## Computed values of minimum optical phonon frequency and elastic constant C11, crystals of three elements

This table holds the calculated minimum optical phonon frequency and elastic constant C11 of 14 crystals of three elements. The calculations were done in MACE 0.3.16 at the MACE-MPA-0+D3(BJ) level.

```
crystal   structure  min. optical phonon at Γ (cm⁻¹)  C11 (GPa)
MgSn3O4        I4mm                               79     158.69
ScInO3          R3c                              140     283.46
Mg2AsCl        P3m1                               83      77.87
NaSbO3       P4/mbm                               93     232.31
LaScO3         P3m1                              123     157.12
Al2SeS        P-6m2                               32     100.61
Ba2Ta2O7      Fd-3m                              -92     220.51
Al2TeSe       P-6m2                               23      67.25
Al5GaN6         R32                              -30     396.35
La5LuO9        P3m1                               43     182.89
ScAlSe3        P3m1                               56      93.39
ZrHfO4        P-4m2                               67     349.44
MgH2O2        P-3m1                              282     178.45
Mg2Zn5O7        R3m                               45     210.50
```

MgH2O2 has the highest minimum optical phonon frequency of all entries (282 cm⁻¹), while Ba2Ta2O7 has the lowest (-92 cm⁻¹). The minimum optical phonon frequency does not follow the elastic constant C11 in any clear way in this set. Averaged over the 4 crystals that contain magnesium, the minimum optical phonon frequency is 122 cm⁻¹. For the remaining crystals the mean is 46 cm⁻¹. A negative number in the phonon table stands for an imaginary frequency. It tells us that the structure is not stable in this form.